Maximum zone-centre phonon frequency without LO shift, mean nearest-neighbour distance and formation energy of crystals that contain gold

The following table gives maximum zone-centre phonon frequency without LO shift, mean nearest-neighbour distance and formation energy for 12 crystals that contain gold, as calculated by the unnamed code at the r2SCAN level.

| crystal | max. phonon at Γ, no LO shift (cm⁻¹) | mean nearest-neighbour distance (Å) | formation energy (eV/atom) |
|---|---|---|---|
| Au3N (ReO3 type) | 440 | 2.14 | 0.8315 |
| AuBSe2 (P3m1) | 766 | 2.27 | 0.2176 |
| LiAuO (Fddd) | 519 | 2.00 | −0.9938 |
| Li2GaAu (F-43m) | 395 | 2.67 | −0.5310 |
| ZnAu2GeTe4 (I-4) | 208 | 2.67 | −0.1560 |
| InAg2Au (P-6m2) | 159 | 2.90 | 0.0129 |
| NiAuSn (I4/mmm) | 199 | 2.68 | −0.0725 |
| NiAgAu2 (F-43m) | 165 | 2.74 | 0.1534 |
| AlGaAu (half-Heusler) | 231 | 2.61 | −0.3526 |
| TiAu4 (I4/m) | 202 | 2.81 | −0.3085 |
| NaAuO (Cmme) | 640 | 2.06 | −0.8295 |
| CdAu2SnTe4 (I-42m) | 174 | 2.76 | −0.2003 |

In most cases, the higher the maximum zone-centre phonon frequency without LO shift, the smaller the mean nearest-neighbour distance. One exception: maximum zone-centre phonon frequency without LO shift is 766 cm⁻¹ for AuBSe2 and 519 cm⁻¹ for LiAuO, while mean nearest-neighbour distance is 2.27 Å for AuBSe2 and 2.00 Å for LiAuO, so the mean nearest-neighbour distance of AuBSe2 is larger despite its higher maximum zone-centre phonon frequency without LO shift. Among the crystals listed, mean nearest-neighbour distance is largest for InAg2Au and smallest for LiAuO, with 2.90 Å and 2.00 Å respectively.